Below, the work function, density of states near the Fermi level and surface energy of 12 films with (10-10) faces are shown. These values were obtained from PBE calculations in GPAW.

\begin{tabular}{lrrrrr}
\hline
crystal & crystal structure & film & work function (eV) & DOS within 0.2 eV of the Fermi level (states/eV per atom) & surface energy (J/m²) \\
\hline
YRe2(10-10) & P6\_3/mmc & 9.4 Å & 3.121 & 0.6 & 2.02 \\
NbC(10-10) & NiAs type & 21.6 Å & 3.536 & 0.5 & 2.52 \\
Zr2HfN3(10-10) & P-3m1 & 8.4 Å & 3.755 & 0.5 & 2.47 \\
TiAgGe(10-10) & P-62m & 11.7 Å & 3.857 & 0.8 & 1.27 \\
Ti4Al2CN(10-10) & P-3m1 & 7.9 Å & 3.901 & 0.7 & 2.49 \\
HfNi2Sb(10-10) & P6\_3/mmc & 7.3 Å & 3.924 & 0.6 & 1.87 \\
TiNb2CN2(10-10) & P-3m1 & 8.1 Å & 3.963 & 0.5 & 2.40 \\
Al2Co(10-10) & P-3m1 & 4.8 Å & 4.148 & 0.8 & 1.21 \\
TaSiC2(10-10) & P6\_3mc & 5.6 Å & 4.190 & 0.4 & 1.65 \\
Ni2Ge3(10-10) & P-3m1 & 7.0 Å & 4.417 & 0.6 & 0.97 \\
CrSe(10-10) & NiAs type & 6.5 Å & 4.549 & 0.4 & 0.43 \\
CoAuAs2(10-10) & P-3m1 & 10.0 Å & 4.696 & 0.6 & 0.53 \\
\hline
\end{tabular}

At the top of the range in surface energy stands NbC(10-10), with 2.52 J/m². At the bottom stands CrSe(10-10), with 0.43 J/m². When the crystals are compared, a higher surface energy is usually matched by a smaller work function. Against this tendency, the work function of Ti4Al2CN(10-10) (3.901 eV) is larger than that of YRe2(10-10) (3.121 eV), although Ti4Al2CN(10-10) has a higher surface energy (2.49 J/m² against 2.02 J/m²). TiNb2CN2(10-10) and TiAgGe(10-10) also go against the tendency. TiNb2CN2(10-10) has the higher surface energy (2.40 J/m² against 1.27 J/m²). Yet its work function is larger than that of TiAgGe(10-10): 3.963 eV against 3.857 eV. A mean surface energy of 2.45 J/m² is obtained for the 3 crystals that contain nitrogen. The remaining crystals give 1.39 J/m².